# Crystals of two elements: density, formation energy and mean nearest-neighbour distance

This table holds density, formation energy and mean nearest-neighbour distance for 9 crystals of two elements, each obtained from PBEsol calculations run in the unnamed plane-wave code.

```
crystal   structure  density (g/cm³)  formation energy (eV/atom)  mean nearest-neighbour distance (Å)
Ta3Si        P4_2/n             14.3                     −0.4645                                 2.57
ThBi3    Cu3Au type             12.2                     −0.3966                                 3.46
V3Pt          Pm-3n             10.8                     −0.4528                                 2.45
Ag2Mo3         C2/m             10.7                      0.4476                                 2.61
Fe3Co5       I4/mmm              8.9                      0.0460                                 2.47
SrCu5        P6/mmm              7.3                     −0.0423                                 2.56
BaSn5        P6/mmm              6.5                     −0.2738                                 3.28
CuSi4          Ccce              4.1                      0.1775                                 2.42
Si5C3           R3m              3.0                      0.1929                                 1.88
```

The formation energy and the density tend to move in opposite directions across the table. The trend breaks for Ag2Mo3 and BaSn5. Although the formation energy of Ag2Mo3 is higher, at 0.4476 eV/atom against −0.2738 eV/atom, its density of 10.7 g/cm³ is higher than the 6.5 g/cm³ of BaSn5.